This file covers 11 point defects in crystals that contain zirconium. Their maximum gap near the Fermi level and substitution energy are results of calculations with PBE+D3(BJ) in GPAW, not measured values.

<table>
<tr><th>crystal</th><th>crystal structure</th><th>defect</th><th>max. gap near the Fermi level (eV)</th><th>substitution energy (eV)</th></tr>
<tr><td>ZrPtS4</td><td>P3m1</td><td>Bi-doped, cell of 24 atoms</td><td>0.679</td><td>4.9</td></tr>
<tr><td>ZrTiI2N2</td><td>Pmm2</td><td>Se-doped, cell of 24 atoms</td><td>0.461</td><td>1.7</td></tr>
<tr><td>ZrPCl</td><td>P3m1</td><td>Se-doped, +2.4% biaxial strain in the (0001) plane, cell of 27 atoms</td><td>1.374</td><td>1.6</td></tr>
<tr><td>ZrHfSnS6</td><td>P3m1</td><td>La-doped, cell of 36 atoms</td><td>0.672</td><td>1.3</td></tr>
<tr><td>ZrNCl</td><td>R-3m</td><td>O-doped, cell of 24 atoms</td><td>2.056</td><td>1.1</td></tr>
<tr><td>ZrHfS4</td><td>P-3m1</td><td>Se-doped, cell of 24 atoms</td><td>0.655</td><td>0.6</td></tr>
<tr><td>ZrS2</td><td>CdI2 type</td><td>Se-doped, cell of 27 atoms</td><td>0.600</td><td>0.5</td></tr>
<tr><td>ZrSnS4</td><td>P-3m1</td><td>Se-doped, cell of 36 atoms</td><td>0.808</td><td>0.3</td></tr>
<tr><td>ZrSnSe3S</td><td>Cm</td><td>Hf-doped, cell of 36 atoms</td><td>0.390</td><td>0.0</td></tr>
<tr><td>ZrHf3Se3S5</td><td>Pm</td><td>Cl-doped, cell of 24 atoms</td><td>0.483</td><td>−0.1</td></tr>
<tr><td>ZrHfSeS3</td><td>Pm</td><td>Cl-doped, cell of 24 atoms</td><td>0.735</td><td>−0.3</td></tr>
</table>

No systematic connection between the substitution energy and the maximum gap near the Fermi level is apparent in these data. Of the crystals listed, 8 contain sulfur. Their mean maximum gap near the Fermi level is 0.628 eV, against 1.297 eV for the remainder.